The maximum atomic spin moment and density given here for 14 crystals that contain oxygen are calculated values (rev-vdW-DF2, VASP).

| crystal | max. spin moment of an atom (μB) | density (g/cm³) |
|---|---|---|
| MnH2O2 (C2/m) | 4.5 | 3.4 |
| ZrMnBr2O2 (Pmm2) | 4.3 | 4.5 |
| FeClO (P2/c) | 3.6 | 3.7 |
| Cr2SCl2O (Pmm2) | 3.0 | 3.4 |
| MnO2 (Pnnm) | 2.4 | 5.2 |
| CoO2 (Fmmm) | 1.9 | 4.0 |
| FeAuSO (R3m) | 1.7 | 8.5 |
| Ba2CdOsO6 (Fm-3m) | 1.3 | 7.7 |
| CoIrAs2O6 (P4mm) | 1.1 | 7.1 |
| Zr2HfVO8 (P3m1) | 1.1 | 5.6 |
| VMoO5 (P4/n) | 0.6 | 4.0 |
| CuH4Cl2O2 (Pmna) | 0.6 | 2.6 |
| MgCuO2 (Cm) | 0.6 | 4.5 |
| MgCu3O4 (Amm2) | 0.2 | 5.0 |

In this set of crystals, the maximum atomic spin moment does not follow the density in any clear way.